Films that contain selenium: calculated ionisation energy and band gap

In a series of VASP 6.6.1 calculations with SCAN, the ionisation energy and band gap were determined for 10 films that contain selenium, and the table summarizes the outcome. All calculations start from crystal structures that had been relaxed beforehand with PBE.

```
crystal	crystal structure	film	ionisation energy (eV)	band gap (eV)
SnPbSe2(100)	P4/nmm	8.7 Å	4.632	1.0
Pb2SeS(11-20)	R-3m	10.8 Å	4.636	0.3
PbSe(110)	rock salt	15.4 Å	4.699	0.4
KAg3Se2(110)	C2/m	8.5 Å	5.198	2.2
Sn2SeS(100)	Pmn2_1	8.2 Å	5.265	1.1
Cd6Te5Se(10-10)	P31m	13.9 Å	5.636	1.5
In2SeS(100)	Pmn2_1	8.2 Å	5.977	1.5
Mg4TeSe3(11-20)	R3m	8.7 Å	6.095	2.8
MgZnSeS(11-20)	P3m1	10.1 Å	6.284	2.9
MgCdSe2(11-20)	P3m1	8.6 Å	6.375	2.4
```

The ionisation energy and the band gap broadly rise together: crystals whose ionisation energy is higher usually also have a larger band gap. Not all crystals follow the trend, as Cd6Te5Se(10-10) and KAg3Se2(110) show. The ionisation energy is higher for Cd6Te5Se(10-10) (5.636 eV versus 5.198 eV), but the band gap of Cd6Te5Se(10-10), 1.5 eV, is smaller than that of KAg3Se2(110), 2.2 eV. If only the 3 crystals that contain lead are considered, the average ionisation energy is 4.656 eV, whereas the other crystals give an average of 5.833 eV.